# Computed densities of states near the Fermi level for crystals of space group C2/m that contain selenium

Using PBE in CP2K, we calculated the densities of states near the Fermi level of 9 crystals of space group C2/m that contain selenium, and the results are collected in the table below. The structures used here come from an earlier relaxation with PBE+D3(BJ), a different method from the one used for the values. Mean atomic masses come straight from the formulae rather than from the calculations.

```
crystal,DOS within 0.2 eV of the Fermi level (states/eV per atom),mean atomic mass (u)
HfVSe4,0.447,91
TaSe2,0.415,113
TiTaSe2S2,0.411,75
HfNbSe4,0.405,98
HfTaSe4,0.339,113
ZrHfTe2Se2,0.190,114
ZrHf2Te2Se4,0.162,113
PtSnSe4,0.114,105
PtSnSe2S2,0.054,89
```

Plotting the mean atomic mass against the density of states near the Fermi level for these crystals would give a scatter with no clear trend. Where only one element changes, going down a group of the periodic table, the density of states near the Fermi level drops each time (HfVSe4 0.447 states/eV per atom, HfNbSe4 0.405 states/eV per atom, HfTaSe4 0.339 states/eV per atom). The density of states near the Fermi level spans the range from 0.054 states/eV per atom for PtSnSe2S2 to 0.447 states/eV per atom for HfVSe4.